Computed ionisation energy, electron affinity and minimum direct gap of films that contain yttrium

We report the ionisation energy, electron affinity and minimum direct gap of 12 films that contain yttrium. All values were computed with HSE06@PBE in GPAW. Structural relaxation preceded these calculations and used PBE.

| crystal | crystal structure | film | ionisation energy (eV) | electron affinity (eV) | minimum direct gap (eV) |
|---|---|---|---|---|---|
| RbKY2F8(11-20) | – | 8 Å, Rb at the surface | 9.32 | 0.91 | 8.4 |
| Y2Si2SO6(110) | – | 11 Å, S at the surface | 7.49 | 2.07 | 5.7 |
| YAlO3(11-20) | – | 11 Å, O at the surface | 7.75 | 2.13 | 5.7 |
| LaYO3(11-20) | P3m1 | 9.5 Å | 5.27 | 1.10 | 4.4 |
| Y2O3(0001) | R-3c | 7.6 Å | 5.20 | 1.09 | 4.3 |
| NaYO2(11-20) | R-3m | 6.8 Å | 5.48 | 1.44 | 4.0 |
| Y2Si3N4O3(100) | P-42_1m | 3.8 Å | 5.97 | 2.12 | 3.9 |
| Y2Al2SeO5(11-20) | – | 11 Å, Se at the surface | 7.64 | 3.75 | 3.9 |
| Y2SO2(11-20) | P-3m1 | 5.7 Å | 5.02 | 1.79 | 3.3 |
| LiYNCl(11-20) | R3m | 7.0 Å | 4.39 | 1.50 | 2.9 |
| YN(001) | rock salt | 7.4 Å | 3.91 | 2.43 | 1.5 |
| YInN2(11-20) | R-3m | 6.9 Å | 4.55 | 3.43 | 1.1 |

We observe a positive trend between the minimum direct gap and the ionisation energy. Exceptions may occur. The trend does not hold for LaYO3(11-20) and Y2Al2SeO5(11-20). LaYO3(11-20) has a minimum direct gap of 4.4 eV, which is larger than the 3.9 eV of Y2Al2SeO5(11-20). Its ionisation energy of 5.27 eV is still lower than the 7.64 eV of Y2Al2SeO5(11-20). Y2O3(0001) and Y2Si3N4O3(100) form one more exception. The larger minimum direct gap belongs to Y2O3(0001) (4.3 eV, compared with 3.9 eV for Y2Si3N4O3(100)). The ionisation energy of Y2O3(0001), at 5.20 eV, is lower than the 5.97 eV found for Y2Si3N4O3(100). Averaged over the 4 crystals that contain nitrogen, the ionisation energy is 4.71 eV. The other crystals give a mean of 6.65 eV.